Below you will find 7 bromine-doped crystals. Their distance to the site's neighbours and change in volume per atom were calculated with PBEsol, and GPAW 26.7.0 was the program used.

| crystal | crystal structure | defect | mean distance to neighbours (Å) | change in volume (%) |
|---|---|---|---|---|
| BaI2 | P-62m | Br-doped, cell of 27 atoms | 3.29 | -1.168 |
| Cd6Te2Se3S | P3m1 | Br-doped, cell of 36 atoms | 2.89 | 0.690 |
| Nb2PC | P6_3/mmc | Br-doped, cell of 32 atoms | 2.69 | 1.375 |
| Na2Sr2CS | P-6 | Br-doped, cell of 36 atoms | 3.18 | 1.883 |
| PbS2 | I4/mcm | Br-doped, cell of 24 atoms | 2.79 | 1.998 |
| ZnS | zinc blende | Br-doped, cell of 32 atoms | 2.64 | 3.151 |
| SiGeN2O | Cc | Br-doped, cell of 30 atoms | 2.50 | 3.317 |

Among these crystals, Br-doped BaI2 has the largest distance to the site's neighbours (3.29 Å). The smallest value, 2.50 Å, is found for Br-doped SiGeN2O. One trend stands out: when the change in volume per atom is larger, the distance to the site's neighbours is in most cases smaller. Looking closely, Br-doped Na2Sr2CS and Br-doped Cd6Te2Se3S do not fit the pattern. The change in volume per atom is 1.883 % for Br-doped Na2Sr2CS and 0.690 % for Br-doped Cd6Te2Se3S, while the distance to the site's neighbours is 3.18 Å for Br-doped Na2Sr2CS and 2.89 Å for Br-doped Cd6Te2Se3S, so the distance to the site's neighbours of Br-doped Na2Sr2CS is larger.